Change in volume per atom and distance to the site's neighbours, point defects in crystals that contain tungsten

For 11 point defects in crystals that contain tungsten, change in volume per atom and distance to the site's neighbours as calculated with PET-OMat-S using UPET.

```json
[
  {"crystal": "TiAl6W", "crystal structure": "C2/m", "defect": "Ge-doped, cell of 24 atoms", "change in volume (%)": 0.1, "mean distance to neighbours (Å)": 2.81},
  {"crystal": "W2B", "crystal structure": "I4/mcm", "defect": "Ti-doped, cell of 24 atoms", "change in volume (%)": -0.1, "mean distance to neighbours (Å)": 2.77},
  {"crystal": "W", "crystal structure": "bcc", "defect": "Re-doped, cell of 32 atoms", "change in volume (%)": -0.2, "mean distance to neighbours (Å)": 2.76},
  {"crystal": "ReW", "crystal structure": "Cmmm", "defect": "12.5% Mn", "change in volume (%)": -1.4, "mean distance to neighbours (Å)": 2.71},
  {"crystal": "SrWO4", "crystal structure": "I4_1/a", "defect": "10% Lu", "change in volume (%)": -2.6, "mean distance to neighbours (Å)": 2.39},
  {"crystal": "TaWMo3P5", "crystal structure": "P3m1", "defect": "C-doped, cell of 40 atoms", "change in volume (%)": -1.3, "mean distance to neighbours (Å)": 2.37},
  {"crystal": "WN", "crystal structure": "P6_3/mmc", "defect": "Sn-doped, cell of 32 atoms", "change in volume (%)": 1.7, "mean distance to neighbours (Å)": 2.33},
  {"crystal": "WMo3N4", "crystal structure": "P-3m1", "defect": "C-doped, cell of 32 atoms", "change in volume (%)": 0.2, "mean distance to neighbours (Å)": 2.18},
  {"crystal": "WSnO5", "crystal structure": "Pm", "defect": "V-doped, cell of 28 atoms", "change in volume (%)": -1.1, "mean distance to neighbours (Å)": 2.05},
  {"crystal": "WO3", "crystal structure": "P6/mmm", "defect": "11.1% Pt", "change in volume (%)": -0.4, "mean distance to neighbours (Å)": 1.95},
  {"crystal": "WMoO6", "crystal structure": "Cmm2", "defect": "4.17% N", "change in volume (%)": 0.6, "mean distance to neighbours (Å)": 1.92}
]
```

The largest change in volume per atom belongs to Sn-doped WN at 1.7 %, the smallest change in volume per atom to SrWO4 with 10% Lu at -2.6 %. Distance to the site's neighbours and change in volume per atom show no clear relation in this table.